**Comparison of crystals that contain silicon by minimum direct gaps**

The 12 crystals that contain silicon in the table were treated with PBE+D2 in Quantum ESPRESSO 7.5, and their minimum direct gaps are given as calculated. All structures were first relaxed with PBE and then used for these calculations. Unlike the other columns, the mean atomic mass comes from the formula, not from the calculations.

\begin{tabular}{lrrr}
\hline
crystal & structure & mean atomic mass (u) & minimum direct gap (eV) \\
\hline
SiGe & wurtzite & 50.36 & 0.35 \\
SiSn & zinc blende & 73.40 & 0.37 \\
CdSiAs2 & I-42d & 72.58 & 0.37 \\
ZnSiAs2 & I-42d & 60.83 & 0.87 \\
Si3Ge & R3m & 39.22 & 1.03 \\
BeSiAs2 & I-42d & 46.74 & 1.07 \\
MgSiAs2 & I-42d & 50.56 & 1.26 \\
Si5Ge & P3m1 & 35.51 & 1.35 \\
SiGe5N8 & F-43m & 35.95 & 1.92 \\
Si4SnC5 & P3m1 & 29.11 & 2.20 \\
Si5GeN8 & Pm & 23.22 & 4.09 \\
SiO2 & rutile & 20.03 & 5.08 \\
\hline
\end{tabular}

Ordered by minimum direct gap, the crystals fall roughly into the reverse order of mean atomic mass. The trend does not hold for ZnSiAs2 relative to SiGe. The minimum direct gap is larger for ZnSiAs2 (0.87 eV) than for SiGe (0.35 eV), while the mean atomic mass is higher for ZnSiAs2 (60.83 u) than for SiGe (50.36 u). The same irregularity appears for MgSiAs2 relative to Si3Ge: a larger minimum direct gap of 1.26 eV, compared with 1.03 eV, goes with a higher mean atomic mass of 50.56 u, compared with 39.22 u. No crystal in the table exceeds SiO2 in minimum direct gap, at 5.08 eV, and none falls below SiGe, at 0.35 eV.